The table below lists the maximum atomic spin moment and maximum gap near the Fermi level of 7 point defects in crystals that contain nitrogen. I calculate all values with PBEsol in VASP.

| crystal | crystal structure | defect | max. spin moment of an atom (μB) | max. gap near the Fermi level (eV) |
|---|---|---|---|---|
| SiGe5N8 | I-4 | Ge vacancy (site 2 of 2), cell of 27 atoms | 0.5 | 1.5 |
| Mg4HfN4 | P-43m | C-doped, cell of 36 atoms | 0.3 | 1.6 |
| SrMg2N2 | P4mm | 8.33% Cu | 0.2 | 1.0 |
| Al2GaIn3N6 | P31m | In vacancy, cell of 35 atoms | 0.5 | 0.4 |
| AlN | zinc blende | C-doped, cell of 32 atoms | 0.3 | 2.4 |
| LiCSN | P6_3mc | 25% O | 0.3 | 1.5 |
| NaNO3 | R-3c | 25% Ge | 0.3 | 2.6 |

The maximum gap near the Fermi level ranges from 0.4 eV for the In vacancy in Al2GaIn3N6 up to 2.6 eV for NaNO3 with 25% Ge. Here the maximum atomic spin moment and the maximum gap near the Fermi level seem unrelated, at least in any way the table makes clear.